## Computed surface energy and mean nearest-neighbour distance of films with (11-20) faces

This record gives calculated surface energy and mean nearest-neighbour distance for 18 films with (11-20) faces. The calculations were run in UPET 0.3.1 with PET-OMat-S.

| crystal | crystal structure | film | surface energy (J/m²) | mean nearest-neighbour distance (Å) |
|---|---|---|---|---|
| Al4InP5(11-20) | R3m | 3.9 Å | 0.632 | 2.331 |
| Ga5Sb2As2P(11-20) | R3m | 6.2 Å | 0.490 | 2.489 |
| Al4NiRu(11-20) | R-3m | 4.0 Å | 1.349 | 2.402 |
| ScAl2InN4(11-20) | P3m1 | 5.0 Å | 1.498 | 1.905 |
| NiCu(11-20) | R-3m | 8.6 Å | 2.136 | 2.435 |
| MoP(11-20) | WC type | 11.2 Å | 2.287 | 2.425 |
| Zn4CdSe5(11-20) | R3m | 8.2 Å | 0.260 | 2.456 |
| AlBN2(11-20) | P3m1 | 8.6 Å | 0.909 | 1.596 |
| NaCoO2(11-20) | R-3m | 4.3 Å | 1.022 | 1.967 |
| WN(11-20) | WC type | 5.7 Å | 1.654 | 2.114 |
| FeNi(11-20) | R-3m | 6.2 Å | 2.336 | 2.422 |
| CuAgAuSn(11-20) | P3m1 | 4.2 Å | 0.680 | 2.620 |
| HfTaSi2(11-20) | R-3m | 3.7 Å | 1.715 | 2.502 |
| Zn5Se2S3(11-20) | R3m | 3.9 Å | 0.254 | 2.297 |
| CuCl(11-20) | wurtzite | 3.7 Å | 0.079 | 2.216 |
| Ti2AlN(11-20) | P6_3/mmc | 4.5 Å | 2.163 | 2.172 |
| CeAg2As2(11-20) | P-3m1 | 6.5 Å | 0.786 | 2.697 |
| CaZrPN(11-20) | R3m | 5.3 Å | 1.028 | 2.265 |

The mean nearest-neighbour distance and the surface energy appeared unrelated for this set.